For 8 crystals of space group P3m1 I computed the band gap and effective hole mass with LDA. The calculations were carried out in Quantum ESPRESSO 7.5, and the table summarizes the results. The structures used here had been relaxed with PBE+D3(BJ) in advance. The mean atomic mass column requires no calculation, as it is determined by the formula of each crystal.

<table>
<tr><th>crystal</th><th>band gap (eV)</th><th>mean atomic mass (u)</th><th>hole mass (mₑ)</th></tr>
<tr><td>W2Mo2TeSe7</td><td>0.485</td><td>103.3</td><td>1.23</td></tr>
<tr><td>Mo4Te3Se5</td><td>0.339</td><td>96.8</td><td>1.16</td></tr>
<tr><td>Mo2TeSe3</td><td>0.509</td><td>92.7</td><td>1.14</td></tr>
<tr><td>W4Te3Se5</td><td>0.411</td><td>126.1</td><td>1.12</td></tr>
<tr><td>W3MoSe2S6</td><td>0.684</td><td>83.1</td><td>0.72</td></tr>
<tr><td>Sn3Se5S</td><td>0.313</td><td>87.0</td><td>0.55</td></tr>
<tr><td>SiPbN2</td><td>0.832</td><td>65.8</td><td>0.44</td></tr>
<tr><td>Zr2SeS3</td><td>0.375</td><td>59.6</td><td>0.28</td></tr>
</table>

The calculated effective hole mass is smallest for Zr2SeS3, with 0.28 mₑ, and largest for W2Mo2TeSe7, with 1.23 mₑ. Crystals with a higher mean atomic mass tend to have a larger effective hole mass as well, although the trend is not strict. I find a departure from this tendency in W4Te3Se5 and Mo4Te3Se5. The mean atomic mass is 126.1 u for W4Te3Se5 and 96.8 u for Mo4Te3Se5, so it is higher for W4Te3Se5, yet the effective hole mass of W4Te3Se5, 1.12 mₑ, is smaller than the 1.16 mₑ of Mo4Te3Se5. Averaged over the 4 crystals that contain tellurium, the effective hole mass is 1.16 mₑ. For the other crystals the mean is 0.50 mₑ.